## Computed net spin moments per atom for a set of crystals of the Cu3Au type

Here we look at 8 crystals of the Cu3Au type. Their net spin moments per atom, as listed below, are results of calculations with LDA, performed in FLEUR. The crystal structures used here had previously been relaxed with r2SCAN. We should point out that the mean atomic mass is simply obtained from the formula and was not calculated.

```
crystal  mean atomic mass (u)  net moment per atom (μB)
FePt3                  160.27                       1.0
FePd3                   93.78                       1.1
Fe3Pt                   90.65                       2.0
GaNi3                   61.45                       0.0
Fe3As                   60.61                       1.8
FeCo3                   58.16                       1.7
FeNi3                   57.98                       1.2
TiCo3                   56.17                       0.0
```

The series FeNi3 1.2 μB, FePd3 1.1 μB, FePt3 1.0 μB is instructive. Only one element changes, moving down a group of the periodic table, and the net spin moment per atom falls at every step. For the crystals listed, net spin moment per atom and mean atomic mass appear to be unrelated.